### Table: formation energy and net spin moment per atom of crystals of space group Fm-3m

The table lists the formation energy and net spin moment per atom of 6 crystals of space group Fm-3m, calculated with PBE in VASP 6.6.1.

```
crystal      formation energy (eV/atom)  net moment per atom (μB)
Fe20Pd3As6                        0.081                       1.6
Mn6Ni16Si7                       -0.425                       0.8
FeCo20Re2B6                      -0.196                       0.7
La2MnNiO6                        -2.447                       0.5
Ti3Co20C6                        -0.076                       0.5
Zr6Zn16Fe7                       -0.096                       0.4
```

Across the table, Fe20Pd3As6 is at the top end of the formation energy range with 0.081 eV/atom, and La2MnNiO6 is at the bottom end with -2.447 eV/atom. No consistent trend links the formation energy to the net spin moment per atom across these crystals. Averaged over the 3 crystals that contain iron, the formation energy is -0.070 eV/atom. For the rest of the table the mean is -0.983 eV/atom.